**Effective electron mass and band gap for crystals that contain zirconium**

The table below gives the effective electron mass and band gap of 7 crystals that contain zirconium, which I calculated with r2SCAN in VASP. Structural relaxation was done separately, with PBEsol, before these runs. Note on the table: the mean atomic mass is taken from the formula and is not a calculated quantity.

| crystal | structure | electron mass (mₑ) | band gap (eV) | mean atomic mass (u) |
|---|---|---|---|---|
| Zr3HfS8 | P-43m | 0.46 | 1.28 | 59.1 |
| ZrHfPb2O6 | P4mm | 0.33 | 2.62 | 78.0 |
| ZrHfSi2O8 | Amm2 | 0.42 | 3.56 | 37.8 |
| KLaZr2O6 | Pmm2 | 0.71 | 3.81 | 45.6 |
| BaSrZrHfO6 | Pmmm | 0.49 | 3.99 | 59.1 |
| ZrHf3O8 | P1 | 1.41 | 4.40 | 62.9 |
| ZrHfGe2O8 | I-4m2 | 0.52 | 4.93 | 45.2 |

On the whole, the band gap rises with the effective electron mass, though not for every pair. Zr3HfS8 goes against this. Its effective electron mass is larger than that of ZrHfPb2O6 (0.46 mₑ against 0.33 mₑ), yet its band gap is smaller (1.28 eV against 2.62 eV). I find the largest value of effective electron mass for ZrHf3O8, 1.41 mₑ, and the smallest for ZrHfPb2O6, 0.33 mₑ.